## Calculated distance to the site's neighbours and change in volume per atom of iodine-doped crystals that contain sulfur

For 9 iodine-doped crystals that contain sulfur, the distance to the site's neighbours and change in volume per atom were calculated with MACE-MPA-0. The calculations were run in MACE, and the results are collected in the table.

| crystal | crystal structure | defect | mean distance to neighbours (Å) | change in volume (%) |
|---|---|---|---|---|
| RuS2 | Pa-3 | I-doped, cell of 48 atoms | 2.5109 | 1.3 |
| Be3CdSe3S | R3m | I-doped, cell of 32 atoms | 2.6544 | 3.1 |
| ReMoTe2S2 | Imm2 | I-doped, cell of 24 atoms | 2.6965 | 2.0 |
| Cu3AsS4 | I-42m | I-doped, cell of 32 atoms | 2.7545 | 3.6 |
| Zn2SeS | P-4m2 | I-doped, cell of 32 atoms | 2.8135 | 2.2 |
| Hf2S | P6_3/mmc | I-doped, cell of 24 atoms | 2.8332 | 2.5 |
| HgS | P3_221 | I-doped, cell of 24 atoms | 2.9298 | -1.4 |
| Mg2Cd4Se3S3 | P-3m1 | I-doped, cell of 36 atoms | 3.0044 | 3.3 |
| Pb3SeS2 | I4/mmm | I-doped, cell of 30 atoms | 3.3049 | 2.3 |

When the change in volume per atom and the distance to the site's neighbours are compared across the table, no consistent relation is found.